Below you will find 10 crystals that contain silicon, each with its density, band gap and volume per atom as calculated in VASP 6.6.1 with PBEsol+D3(BJ).

```
crystal                density (g/cm³)  band gap (eV)  volume per atom (Å³)
Si3N4 (P6_3/m)                   3.218          4.215                10.341
SiGeO4 (Cmmm)                    5.296          3.000                 8.607
SnSiO4 (Cmmm)                    5.924          2.197                 9.848
SiO2 (rutile)                    4.284          5.528                 7.763
SiGe2C3 (P3m1)                   5.109          1.322                11.341
ZnSiN2 (P-6m2)                   4.521          0.000                11.153
SiGe2Pb3 (P3m1)                  7.239          0.000                30.391
LiAlSi (half-Heusler)            2.078          0.000                16.520
SiC (P6_3mc)                     3.272          1.905                10.173
SiSnPb8 (Cm)                     8.177          0.000                36.641
```

SiSnPb8 has the largest volume per atom in the table, at 36.641 Å³. The smallest volume per atom belongs to SiO2, at 7.763 Å³. There is a tendency for a larger band gap to go with a smaller volume per atom. It is a tendency, not a strict rule.

The tendency does not hold for Si3N4 and SnSiO4. Although Si3N4 has a larger band gap (4.215 eV against 2.197 eV), its volume per atom (10.341 Å³) is larger than that of SnSiO4 (9.848 Å³). If you separate out the 3 crystals that contain oxygen, their mean volume per atom is 8.739 Å³, compared with 18.080 Å³ for the rest.